The table lists the effective electron mass and density of 10 crystals that contain arsenic, calculated with LDA in CP2K 2026.2.

| crystal | structure | electron mass (mₑ) | density (g/cm³) |
|---|---|---|---|
| B3AsP2 | Cm | 0.334 | 3.9 |
| SbAsTe2S | R3m | 0.279 | 6.1 |
| Al8AsP7 | R3m | 0.315 | 2.6 |
| MgSiAs2 | Pna2_1 | 0.367 | 3.7 |
| CaSiAs2 | I-42d | 0.440 | 4.0 |
| Ga3As2P | Imm2 | 0.051 | 5.1 |
| Al5SbAs2P2 | R3m | 0.330 | 3.5 |
| Cd2AsP3 | C2 | 0.268 | 5.0 |
| KMgAs | P4/nmm | 0.137 | 3.0 |
| Al4As3P | Pmm2 | 0.361 | 3.5 |

The density and the effective electron mass show no clear relation in this table. The largest effective electron mass in the table belongs to CaSiAs2 (0.440 mₑ), the smallest to Ga3As2P (0.051 mₑ). Ga3As2P and Cd2AsP3 are almost equal in density, 5.1 g/cm³ and 5.0 g/cm³, while the effective electron mass is 0.051 mₑ for Ga3As2P and 0.268 mₑ for Cd2AsP3.